## Table of formation energy and shear modulus: crystals of space group Pmm2

I computed the formation energy and shear modulus for 9 crystals of space group Pmm2 with PET-OMAD-S, using UPET, and collect the results in the following table. I did not calculate the mean atomic mass. It is fixed by the chemical formula alone.

| crystal | formation energy (eV/atom) | mean atomic mass (u) | shear modulus (GPa) |
|---|---|---|---|
| Ti2Al5Mo | −0.329 | 40.8 | 72.18 |
| Ti3WSi2Ge2 | −0.419 | 66.1 | 66.68 |
| AlTlAsP | −0.122 | 84.3 | 28.05 |
| NbReP2 | −0.692 | 85.3 | 94.85 |
| SiSnPbC | 0.871 | 91.5 | 29.36 |
| Ge5Sn7 | 0.044 | 99.5 | 22.06 |
| HfW3Si4 | −0.204 | 105.3 | 59.29 |
| GaIn3Sb3As | −0.103 | 106.8 | 22.19 |
| Cd7Pd | −0.116 | 111.7 | 24.44 |

I find the highest formation energy for SiSnPbC (0.871 eV/atom) and the lowest for NbReP2 (−0.692 eV/atom). Crystals with a higher formation energy mostly have a lower shear modulus. I note an exception in SiSnPbC and GaIn3Sb3As: SiSnPbC has the higher formation energy (0.871 eV/atom, against −0.103 eV/atom for GaIn3Sb3As), while its shear modulus of 29.36 GPa is higher than the 22.19 GPa of GaIn3Sb3As.